This entry records band gaps of 6 crystals of space group Pmm2. The values were calculated with LDA, using GPAW with local orbitals. Before these calculations, the structures had been relaxed with r2SCAN. The mean atomic mass needed no calculation beyond the formula.

```json
[
  {"crystal": "AlGa3SbN3", "mean atomic mass (u)": 50, "band gap (eV)": 0.00},
  {"crystal": "ZnCdTeSe", "mean atomic mass (u)": 96, "band gap (eV)": 0.35},
  {"crystal": "TiTaSiGe", "mean atomic mass (u)": 82, "band gap (eV)": 0.00},
  {"crystal": "AlIn3SbP3", "mean atomic mass (u)": 73, "band gap (eV)": 0.16},
  {"crystal": "AlGa3SbP3", "mean atomic mass (u)": 56, "band gap (eV)": 0.66},
  {"crystal": "AlGa3SbAs3", "mean atomic mass (u)": 73, "band gap (eV)": 0.20}
]
```

Down the group (AlGa3SbN3 0.00 eV, AlGa3SbP3 0.66 eV, AlGa3SbAs3 0.20 eV), the band gap went up at some steps and down at others. The data gave no sign of a clear link between band gap and mean atomic mass.